## Crystals of space group P3m1 that contain carbon: density, elastic constant C12, elastic constant C13 and elastic constant C11

We used UPET with PET-OMat-S to calculate the density, elastic constant C12, elastic constant C13 and elastic constant C11 of 7 crystals of space group P3m1 that contain carbon. The table shows what came out.

```json
[
  {"crystal": "TaVCN", "density (g/cm³)": 10.580, "C12 (GPa)": 178.94, "C13 (GPa)": 150.12, "C11 (GPa)": 572},
  {"crystal": "WMoC", "density (g/cm³)": 12.786, "C12 (GPa)": 148.48, "C13 (GPa)": 198.58, "C11 (GPa)": 465},
  {"crystal": "ZrNb5CN5", "density (g/cm³)": 7.882, "C12 (GPa)": 198.06, "C13 (GPa)": 172.32, "C11 (GPa)": 513},
  {"crystal": "Si5Ge3C4", "density (g/cm³)": 3.933, "C12 (GPa)": 50.21, "C13 (GPa)": 32.90, "C11 (GPa)": 204},
  {"crystal": "Si2Sn3C3", "density (g/cm³)": 5.266, "C12 (GPa)": 56.18, "C13 (GPa)": 15.84, "C11 (GPa)": 158},
  {"crystal": "Si3Pb2C5", "density (g/cm³)": 6.832, "C12 (GPa)": 71.42, "C13 (GPa)": 61.83, "C11 (GPa)": 276},
  {"crystal": "Al5Ga5C6N2", "density (g/cm³)": 4.500, "C12 (GPa)": 102.33, "C13 (GPa)": 62.27, "C11 (GPa)": 299}
]
```

WMoC comes out with the highest density in the table, 12.786 g/cm³, while Si5Ge3C4 has the lowest, 3.933 g/cm³. When we compare the density with the elastic constant C13, we see that a higher density usually comes with a higher elastic constant C13. TaVCN and ZrNb5CN5 depart from this pattern. The density is higher for TaVCN (10.580 g/cm³) than for ZrNb5CN5 (7.882 g/cm³), yet the elastic constant C13 of TaVCN, at 150.12 GPa, is lower than the 172.32 GPa found for ZrNb5CN5. For the 3 crystals in the table that contain silicon, the mean density comes to 5.344 g/cm³. For all the others it is 8.937 g/cm³.